Maximum atomic spin moment and gap between filled and empty levels of point defects in crystals that contain fluorine

Here you find calculated maximum atomic spin moment and gap between filled and empty levels for 8 point defects in crystals that contain fluorine. The method is r2SCAN, and the program is VASP. Before these calculations, the structures were relaxed with a different method, PBE.

| crystal | crystal structure | defect | max. spin moment of an atom (μB) | gap between filled and empty levels (eV) |
|---|---|---|---|---|
| BaMgCl2F2 | Cm | Se-doped, cell of 24 atoms | 0.456 | 1.060 |
| Al2FeF9 | P-3m1 | 16.7% Sn | 4.164 | 0.000 |
| MgMn3F8 | Immm | F vacancy (site 3 of 3), cell of 23 atoms | 4.697 | 0.438 |
| MgF2 | Imma | Bi-doped, cell of 24 atoms | 0.431 | 1.583 |
| AgHF2 | R-3m | F interstitial, cell of 53 atoms | 0.098 | 0.000 |
| CaCuF4 | I4/mcm | Ca-on-Cu antisite, cell of 24 atoms | 0.762 | 1.600 |
| NaYF4 | R-3m | Ti-doped, cell of 24 atoms | 0.938 | 0.000 |
| BaF2 | fluorite | 25% Cs | 0.109 | 0.000 |

3 crystals in the table contain magnesium. Their mean gap between filled and empty levels is 1.027 eV. For the others, the mean is 0.320 eV. The gap between filled and empty levels does not tell you much about the maximum atomic spin moment here. We see no clear trend.